In the following table, 10 films with (001) faces that contain carbon are compared by their surface energy, mean nearest-neighbour distance, work function and density of states near the Fermi level. These values come from calculations with r2SCAN in the unnamed plane-wave code.

\begin{tabular}{lrrrrrr}
\hline
crystal & crystal structure & film & surface energy (J/m²) & mean nearest-neighbour distance (Å) & work function (eV) & DOS within 0.2 eV of the Fermi level (states/eV per atom) \\
\hline
TiC(001) & rock salt & 4.3 Å & 1.909 & 2.08 & 3.8 & 0.147 \\
Si2C(001) & Fd-3m & 6.1 Å & 0.640 & 1.97 & 3.8 & 0.337 \\
Ti6CN5(001) & Cmmm & 12.8 Å & 1.371 & 2.08 & 2.8 & 0.364 \\
NbC(001) & rock salt & 9.0 Å & 1.528 & 2.14 & 3.5 & 0.367 \\
Ta2VC3(001) & Immm & 9.2 Å & 3.622 & 2.10 & 3.7 & 0.422 \\
Ta4NbC4(001) & I4/m & 4.4 Å & 2.114 & 2.15 & 3.4 & 0.469 \\
Ta2NbC3(001) & Immm & 4.7 Å & 3.720 & 2.18 & 4.2 & 0.577 \\
Ta2C(001) & Fd-3m & 8.8 Å & 2.438 & 2.15 & 4.1 & 0.605 \\
ScC(001) & rock salt & 13.9 Å & 1.450 & 2.31 & 4.4 & 0.757 \\
PaC2(001) & I4/mmm & 12.2 Å & 1.692 & 1.68 & 4.5 & 0.910 \\
\hline
\end{tabular}

Looking at the work function, the two ends of the range are PaC2(001) with 4.5 eV and Ti6CN5(001) with 2.8 eV. On the whole, the density of states near the Fermi level tends to be higher where the work function is larger. TiC(001) and Ta4NbC4(001) go against this tendency. TiC(001) has the larger work function of the two (3.8 eV against 3.4 eV), but its density of states near the Fermi level (0.147 states/eV per atom) is lower than that of Ta4NbC4(001) (0.469 states/eV per atom).